The effective electron mass and band gap listed here for 14 crystals that contain sulfur are calculated values (AM05, SIESTA 5.4.2). Geometries come from an earlier relaxation with PBEsol. Unlike the other columns, the mean atomic mass is fixed by the formula alone.

| crystal | structure | electron mass (mₑ) | band gap (eV) | mean atomic mass (u) |
|---|---|---|---|---|
| La4SeSO12 | C2 | 1.28 | 3.761 | 47.70 |
| GeS2 | I-42d | 0.85 | 2.409 | 45.58 |
| InAuS3 | Cc | 0.73 | 1.119 | 81.59 |
| SiS2 | I-42d | 0.50 | 2.874 | 30.74 |
| AlBiS3 | P2_1/m | 0.40 | 1.399 | 66.43 |
| SnS2 | I-42d | 0.33 | 1.923 | 60.94 |
| Mg3Cd3Se2S4 | Cm | 0.26 | 0.586 | 58.03 |
| GaInS3 | Cc | 0.22 | 1.331 | 56.14 |
| In2Se2S | P1 | 0.15 | 1.214 | 83.93 |
| Zn2SeS | P3m1 | 0.14 | 1.750 | 60.45 |
| In4Se5S | P1 | 0.13 | 1.081 | 88.62 |
| Zn4TeSe2S | P3m1 | 0.12 | 0.491 | 72.39 |
| Mg8Hg4TeSe4S7 | P3m1 | 0.12 | 0.851 | 69.36 |
| ZnCdHgS3 | Imm2 | 0.10 | 0.885 | 79.09 |

La4SeSO12 has the largest band gap in the table (3.761 eV), and Zn4TeSe2S has the smallest band gap (0.491 eV). A larger effective electron mass generally goes with a larger band gap here, though not in every case. An exception: InAuS3 has a larger effective electron mass than Zn2SeS (0.73 mₑ against 0.14 mₑ), yet its band gap is smaller (1.119 eV against 1.750 eV). The series SiS2 2.874 eV, GeS2 2.409 eV, SnS2 1.923 eV shows the band gap decreasing steadily as the changing element moves down its group.

As a rule, AM05 underestimates band gaps compared with measurement. Such calculations cannot tell whether all of these crystals can be prepared. Some of them are known only on paper.